# Crystals of space group Pnma that contain silicon, calculated densities of states near the Fermi level

This table gives 7 crystals of space group Pnma that contain silicon with their densities of states near the Fermi level, calculated in SIESTA with PBEsol. The input structures are PBE relaxed structures. Mean atomic mass is not a calculated result. It follows from the formula.

```
crystal  mean atomic mass (u)  DOS within 0.2 eV of the Fermi level (states/eV per atom)
TiSi                       38                                                      0.311
NiSi                       43                                                      0.285
ZrSi                       60                                                      0.270
RuSi                       65                                                      0.690
PdSi                       67                                                      0.284
HfSi                      103                                                      0.222
PtSi                      112                                                      0.233
```

Density of states near the Fermi level is highest for RuSi (0.690 states/eV per atom) and lowest for HfSi (0.222 states/eV per atom). Density of states near the Fermi level tends to be lower where mean atomic mass is higher. One exception: the mean atomic mass of RuSi is higher than that of NiSi, 65 u against 43 u, yet its density of states near the Fermi level, 0.690 states/eV per atom, is higher than 0.285 states/eV per atom. Series with one element going down its group: NiSi 0.285 states/eV per atom, PdSi 0.284 states/eV per atom, PtSi 0.233 states/eV per atom. Density of states near the Fermi level falls at each step.